The values of Young's modulus and minimum optical phonon frequency shown here for 11 crystals of space group Pmn2_1 come from PET-OMat-S calculations carried out in UPET.

| crystal | Young's modulus (GPa) | min. optical phonon at Γ (cm⁻¹) |
|---|---|---|
| MgAu2SiS4 | 19.89 | 29.62 |
| In2SbAs | 56.28 | 39.59 |
| Mn2AlBi | 63.27 | 31.82 |
| MgCuO2 | 86.04 | 87.23 |
| NbTeO | 89.38 | 68.93 |
| HfNiSi2 | 146.62 | 78.78 |
| FeTeSe | 183.59 | 113.13 |
| ScNbSi2 | 212.13 | 142.36 |
| PdRuSi2 | 243.32 | 107.75 |
| HfGeO4 | 283.44 | 89.51 |
| MnFeP2 | 290.91 | 180.14 |

A higher Young's modulus tends to go with a higher minimum optical phonon frequency, although not in every case. Comparing HfGeO4 and FeTeSe shows an exception. The Young's modulus is higher for HfGeO4 (283.44 GPa) than for FeTeSe (183.59 GPa). The minimum optical phonon frequency, however, is lower for HfGeO4 (89.51 cm⁻¹) than for FeTeSe (113.13 cm⁻¹). The Young's modulus ranges from 19.89 GPa for MgAu2SiS4 up to 290.91 GPa for MnFeP2.